Values of minimum optical phonon frequency and volume per atom calculated for crystals of space group Pm

For 9 crystals of space group Pm, the minimum optical phonon frequency and volume per atom given below were calculated with PET-MAD-S 1.6 in UPET 0.3.1.

| crystal | min. optical phonon at Γ (cm⁻¹) | volume per atom (Å³) |
|---|---|---|
| In3BN4 | -474.91 | 12.92 |
| Ta3VO10 | -158.06 | 13.26 |
| Ga2Tl2SeS3 | 43.15 | 24.25 |
| Si2GeSn | 44.70 | 24.22 |
| InCuAgSn | 44.88 | 20.19 |
| Zr4GeBi7 | 45.24 | 25.81 |
| GaInAsN | 50.15 | 18.81 |
| Y2GaBAs4 | 56.98 | 22.42 |
| AlGa3In4SbN7 | 63.78 | 14.78 |

Knowing the volume per atom of a crystal in this set says little about its minimum optical phonon frequency. The smallest volume per atom, 12.92 Å³, belongs to In3BN4, and the largest, 25.81 Å³, to Zr4GeBi7. The phonon frequencies listed here follow the usual convention: imaginary frequencies appear as negative values, and their presence means the structure is not stable as given.